This table gives the bulk modulus and elastic constant C13 of 10 crystals of space group P3m1 that contain phosphorus. The figures were calculated, using PET-OMAD-S within UPET.

```
crystal     bulk modulus (GPa)  C13 (GPa)
In6AsPN4                  92.6         66
AlIn2AsP2                 65.4         37
Mg2ZnAsP                  64.7         35
AlIn2BiP2                 54.9         39
AlGa2Sb2P                 56.1         31
In3Sb2P                   46.4         28
Ga3InAsP3                 69.5         33
In8Sb4AsP3                48.8         27
GaB2P3                   123.1         72
AlGa3PN3                 143.2         81
```

The bulk modulus and the elastic constant C13 tend to rise together: a higher bulk modulus mostly goes with a higher elastic constant C13. Compare Ga3InAsP3 with AlIn2BiP2. The bulk modulus is 69.5 GPa for Ga3InAsP3 and 54.9 GPa for AlIn2BiP2, so Ga3InAsP3 has the higher bulk modulus, but its elastic constant C13 is lower: 33 GPa against 39 GPa. Averaged over the 3 crystals that contain antimony, the bulk modulus is 50.4 GPa. For the remaining crystals it is 87.6 GPa.

These results do not tell us which of the crystals can be made. Some of them exist only on paper.